Effective hole mass and minimum direct gap of sheets that contain sulfur

Here we compare 6 sheets that contain sulfur. For each one the table gives the effective hole mass and minimum direct gap. The values come from optB88-vdW calculations in CP2K. All structures are first relaxed with PBE+D3(BJ). Only then do we compute the values.

| crystal | form | hole mass (mₑ) | minimum direct gap (eV) |
|---|---|---|---|
| ZrHf2S6 | 2 layers | 0.268 | 1.229 |
| WMo2Se4S2 | 2 layers | 1.182 | 1.482 |
| PtS2 | 2 layers | 0.500 | 1.230 |
| W2Se3S | 2 layers | 1.102 | 1.295 |
| Sn5Se3S7 | 2 layers | 0.416 | 0.942 |
| Bi2Sb2Te4SeS | single layer | 0.472 | 1.079 |

The minimum direct gap ranges from 0.942 eV for Sn5Se3S7 to 1.482 eV for WMo2Se4S2. The table shows a trend. The minimum direct gap is usually larger in crystals whose effective hole mass is larger. ZrHf2S6 has an effective hole mass of 0.268 mₑ and a minimum direct gap of 1.229 eV. Sn5Se3S7 has a larger effective hole mass, 0.416 mₑ. Its minimum direct gap, 0.942 eV, is nonetheless smaller. This pair goes against the trend.